This memo covers 11 crystals that contain cadmium. For each, elastic constant C13, volume per atom and elastic constant C44 were calculated with PBE, using the unnamed plane-wave code.

| crystal | structure | C13 (GPa) | volume per atom (Å³) | C44 (GPa) |
|---|---|---|---|---|
| ZnCdO2 | P-4m2 | 101 | 14.4 | 39.84 |
| MgCd3O4 | P3m1 | 80 | 15.7 | 20.35 |
| CdO | P6_3mc | 73 | 16.9 | 16.55 |
| Cd2SeS | R-3m | 46 | 22.2 | 31.78 |
| CdZnS2 | R3m | 39 | 23.0 | 20.15 |
| Zn3CdSe2S2 | P3m1 | 35 | 23.2 | 20.55 |
| MgCdS2 | P3m1 | 38 | 24.6 | 16.18 |
| Cd2TeS | P3m1 | 28 | 30.9 | 11.60 |
| ZnCd3Te2Se2 | P3m1 | 27 | 31.3 | 12.29 |
| CdTe | P3_221 | 32 | 32.2 | 16.54 |
| CdTe | wurtzite | 22 | 36.3 | 11.01 |

The volume per atom of CdTe (wurtzite) is the largest in the set (36.3 Å³). The volume per atom of ZnCdO2 is the smallest (14.4 Å³). Sorting by volume per atom roughly reverses the order by elastic constant C13. A larger volume per atom mostly means a lower elastic constant C13. Compare MgCdS2 and Zn3CdSe2S2. Volume per atom: 24.6 Å³ and 23.2 Å³. Elastic constant C13: 38 GPa and 35 GPa. So MgCdS2 has the larger volume per atom but the higher elastic constant C13. Mean volume per atom: 32.7 Å³ for the 4 crystals that contain tellurium, 20.0 Å³ for the rest.

With PBE, volumes are usually a little larger than measured. This makes the densities a little too low.